**Calculated density and volume per atom of crystals of two elements**

We used VASP with PBE to calculate the density and volume per atom of 12 crystals of two elements. The table shows the values. The column for mean atomic mass is derived from the formula alone.

```
crystal             density (g/cm³)  volume per atom (Å³)  mean atomic mass (u)
SiGe2 (fluorite)                4.8                 20.13                    58
Zn4Se (P-43m)                   5.7                 19.94                    68
Rb2Ge (R3m)                     1.9                 70.88                    81
Cu3Mo (P-6m2)                   9.0                 13.18                    72
SnS4 (Im-3m)                    3.5                 23.21                    49
NdHf (P4/nmm)                   9.5                 28.19                   161
CoSi (Pmma)                     6.7                 10.72                    44
SiSe (zinc blende)              3.1                 28.94                    54
WC (NiAs type)                 15.3                 10.63                    98
Na3Sc (P4/mmm)                  1.5                 31.29                    28
CdO (rock salt)                 7.8                 13.67                    64
CoSn (CsCl type)                9.4                 15.64                    89
```

The volume per atom is largest for Rb2Ge and smallest for WC. The density tends to be lower in crystals whose volume per atom is larger.

NdHf and CoSi go against this tendency. The volume per atom of NdHf is larger (28.19 Å³ against 10.72 Å³), yet its density is higher (9.5 g/cm³ against 6.7 g/cm³). The higher density of NdHf relative to CoSi comes from its heavier atoms. The mean atomic mass is 161 u for NdHf and 44 u for CoSi. This outweighs the larger volume per atom of NdHf. Although CoSi and WC have similar volumes per atom, 10.72 Å³ and 10.63 Å³, their densities of 6.7 g/cm³ and 15.3 g/cm³ are clearly different.